Here are 8 crystals of space group P4/mmm with their bulk modulus, mean nearest-neighbour distance and Young's modulus, calculated with MACE-MPA-0 using MACE 0.3.16.

| crystal | bulk modulus (GPa) | mean nearest-neighbour distance (Å) | Young's modulus (GPa) |
|---|---|---|---|
| CoNi2PtRu4 | 277.1 | 2.6002 | 332.08 |
| FeNiO2 | 197.5 | 2.1549 | 186.94 |
| NbGaCo2 | 182.3 | 2.5367 | 184.78 |
| Ba2TaNbO6 | 160.5 | 2.2243 | 193.74 |
| NbCo2Cu | 223.5 | 2.5618 | 166.48 |
| Cu6PbSb | 93.4 | 2.7509 | 65.17 |
| Rb6IClO2 | 19.4 | 3.0013 | 28.57 |
| AlCu2Mo | 178.6 | 2.5745 | 153.65 |

There is a tendency for a higher Young's modulus to come with a higher bulk modulus. Against this, Ba2TaNbO6 has a higher Young's modulus than NbCo2Cu (193.74 GPa against 166.48 GPa), while its bulk modulus is lower: 160.5 GPa against 223.5 GPa. Whether all of these crystals can be made is not something these calculations tell us. Some are known only on paper.